**Elastic constant C12, transverse speed of sound and mean nearest-neighbour distance of crystals that contain gallium**

This table reports the elastic constant C12, transverse speed of sound and mean nearest-neighbour distance of 9 crystals that contain gallium, calculated with LDA using CP2K 2026.2.

```
crystal     structure  C12 (GPa)  transverse speed of sound (km/s)  mean nearest-neighbour distance (Å)
AgGaS2          I-42d         72                             2.171                               2.3255
GaIn3Sb4        P-43m         37                             2.006                               2.7077
Ga2AsP          P-4m2         28                             3.234                               2.3723
GaB3P4          P-43m         79                             5.770                               2.0291
GaInSe3           R32         69                             1.792                               2.5981
YGa3       Cu3Au type         50                             2.580                               2.9466
GaAlN2           R-3m        124                             5.635                               2.0393
ScGaIn2O6          R3        176                             3.405                               2.0173
GaInS2         P4/mmm         68                             2.313                               2.6794
```

The smallest mean nearest-neighbour distance is found for ScGaIn2O6 (2.0173 Å), the largest mean nearest-neighbour distance for YGa3 (2.9466 Å). Crystals with a higher elastic constant C12 tend to have a smaller mean nearest-neighbour distance. Compared with Ga2AsP, YGa3 has a higher elastic constant C12 (50 GPa vs. 28 GPa) and still a larger mean nearest-neighbour distance (2.9466 Å vs. 2.3723 Å), contrary to the trend.